The table lists the Fermi velocity and Young's modulus of 10 crystals of two elements, calculated with PW91 in VASP.

```
crystal	mean Fermi velocity (×10⁵ m/s)	Young's modulus (GPa)
HfN (rock salt)	10.7	391.13
FeRu (CsCl type)	3.8	242.98
Li3Ag (Fm-3m)	7.6	21.44
Li3Cd (Fm-3m)	7.6	23.06
Li3Au (Fm-3m)	7.3	27.68
MgAg (CsCl type)	12.8	72.00
TaNb (CsCl type)	5.2	127.90
AlRu (CsCl type)	5.4	268.97
YCd3 (Fm-3m)	7.9	57.86
HfRu (CsCl type)	6.9	247.23
```

The Young's modulus ranges from 21.44 GPa for Li3Ag to 391.13 GPa for HfN. The Young's modulus and the Fermi velocity appear to be unrelated for the crystals listed here.